We calculated the gap between filled and empty levels and maximum atomic spin moment of 8 point defects in crystals that contain titanium with SCAN, running the calculations in VASP 6.6.1. The table gathers the results. The structures used here were relaxed beforehand with r2SCAN, another method.

| crystal | crystal structure | defect | gap between filled and empty levels (eV) | max. spin moment of an atom (μB) |
|---|---|---|---|---|
| Zr2HfTiO8 | Cmmm | P-doped, cell of 24 atoms | 0.86 | 0.34 |
| MgTiO3 | R-3 | 16.7% P | 0.86 | 0.37 |
| SrCaTi2O6 | I-42m | Ti vacancy, cell of 39 atoms | 0.00 | 0.41 |
| Ba2HfTiO6 | P4mm | H interstitial, cell of 31 atoms | 0.00 | 0.53 |
| HfTiPb2O6 | I4mm | Sb-doped, cell of 40 atoms | 0.00 | 0.53 |
| TiO2 | P2_1/c | Ti vacancy, cell of 23 atoms | 0.48 | 0.74 |
| HfTi2VO8 | Pm | O vacancy (site 8 of 8), cell of 23 atoms | 0.62 | 0.97 |
| ZrHfTi2O8 | Cmm2 | 25% V | 0.73 | 0.97 |

It is worth checking whether maximum atomic spin moment and gap between filled and empty levels are related. In this table they show no clear connection.